We calculated the volume per atom and formation energy of 9 crystals that contain tin using PBEsol as implemented in CP2K 2026.2, and the results are collected in the following table. The mean atomic mass is not a calculated result but follows directly from the chemical formula.

| crystal | structure | mean atomic mass (u) | volume per atom (Å³) | formation energy (eV/atom) |
|---|---|---|---|---|
| Nb3Sn | Pm-3n | 99.4 | 18.660 | -0.12 |
| SiSn | Pm | 73.4 | 27.731 | 0.19 |
| Cs2Rb2Au7Sn2 | R3m | 157.9 | 30.951 | -0.26 |
| ZnAg2SnTe4 | Aem2 | 113.8 | 32.405 | -0.21 |
| Si4SnC5 | P3m1 | 29.1 | 11.576 | 0.09 |
| LiCo2Sn | Heusler | 60.9 | 12.964 | 0.17 |
| TiSnPb2O6 | P4/mmm | 67.7 | 13.233 | -1.84 |
| SnPbTeS | Pmmn | 121.4 | 29.425 | -0.43 |
| TiSn2O6 | C2 | 42.4 | 13.153 | -1.92 |

The formation energy does not follow the volume per atom in any evident way across this set.